# Films with (001) faces, work function and density of states near the Fermi level

Calculated values of the work function and density of states near the Fermi level follow for 14 films with (001) faces. The method is LDA, and the program is SIESTA. The geometries come from an earlier relaxation with PBEsol.

| crystal | crystal structure | film | work function (eV) | DOS within 0.2 eV of the Fermi level (states/eV per atom) |
|---|---|---|---|---|
| CoNiMoB4(001) | – | 12 Å, Ni at the surface | 5.1 | 0.3 |
| Co2PtIr(001) | – | 9 Å, Ir at the surface | 5.1 | 1.6 |
| VO2(001) | rutile | 4.2 Å | 4.9 | 0.4 |
| Sn4S5(001) | I4/m | 8.3 Å | 4.8 | 0.5 |
| Zn2Cu5(001) | C2/m | 11.6 Å | 4.8 | 0.3 |
| Ni4PtSi5(001) | – | 14 Å, Pt at the surface | 4.7 | 0.3 |
| Ta2V(001) | Fmmm | 19.9 Å | 4.6 | 1.4 |
| NiCu(001) | C2/m | 7.7 Å | 4.6 | 1.3 |
| NiGe(001) | Pnma | 11.5 Å | 4.5 | 0.5 |
| MoSi2(001) | I4/mmm | 3.9 Å | 4.5 | 1.2 |
| Al12Mo(001) | Im-3 | 3.8 Å | 4.1 | 0.7 |
| MgPb(001) | Pmma | 16.0 Å | 3.8 | 0.5 |
| SrNiO2(001) | Cmcm | 3.7 Å | 3.2 | 0.9 |
| Ti4NbN5(001) | Immm | 22.6 Å | 3.1 | 0.4 |

In this table, the work function and the density of states near the Fermi level show no clear relation.